This table gives the outward shift of the neighbours and maximum shift of a host atom of 18 point defects in crystals that contain aluminium. The values are results of calculations with PET-OMat-S in UPET 0.3.1.

| crystal | crystal structure | defect | mean outward shift of neighbours (Å) | max. shift of a host atom (Å) |
|---|---|---|---|---|
| AlBN2 | P3m1 | B vacancy (site 2 of 2), −2% biaxial strain in the (0001) plane, cell of 31 atoms | 0.23 | 0.30 |
| AlGaIn2N4 | Cm | In-on-Ga antisite (site 1 of 2), cell of 32 atoms | 0.15 | 0.16 |
| AlIn2AsP2 | P3m1 | Al-on-P antisite (next to 1 Al and 3 In), cell of 24 atoms | 0.12 | 0.23 |
| AlAs | zinc blende | Al-on-As antisite, cell of 54 atoms | 0.10 | 0.10 |
| AlPd | CsCl type | Al-on-Pd antisite, cell of 32 atoms | 0.08 | 0.10 |
| AlP | wurtzite | P-on-Al antisite, cell of 36 atoms | 0.02 | 0.05 |
| AlFe2BiO6 | R3 | Bi vacancy, cell of 39 atoms | 0.02 | 0.32 |
| AlRh | CsCl type | Al vacancy, cell of 31 atoms | 0.01 | 0.06 |
| TaNb2Al12Mo | Pmmm | Mo-on-Nb antisite, cell of 32 atoms | -0.01 | 0.03 |
| AlInSbP | Pmm2 | In-on-Sb antisite, cell of 32 atoms | -0.01 | 0.41 |
| MgAl2 | I4/mmm | Al-on-Mg antisite, cell of 27 atoms | -0.03 | 0.03 |
| Al2GaInP4 | R3m | Ga vacancy, cell of 31 atoms | -0.05 | 0.20 |
| LuAl2GaO6 | R3 | Al-on-Ga antisite, cell of 40 atoms | -0.06 | 0.08 |
| AlIn4As5 | Cm | As vacancy (site 1 of 5), cell of 29 atoms | -0.16 | 0.42 |
| AlIn2As3 | P3m1 | As vacancy (next to 1 Al and 3 In), cell of 23 atoms | -0.18 | 0.28 |
| AlGa2Sb3 | P3m1 | Sb vacancy (next to 4 Ga), cell of 23 atoms | -0.20 | 0.79 |
| InAlN2 | Pmc2_1 | Al-on-In antisite, cell of 32 atoms | -0.21 | 0.22 |
| Al2GaIn3N6 | P3m1 | Al-on-In antisite (site 3 of 3), cell of 36 atoms | -0.21 | 0.26 |

The table gives no sign of a clear link between the maximum shift of a host atom and the outward shift of the neighbours.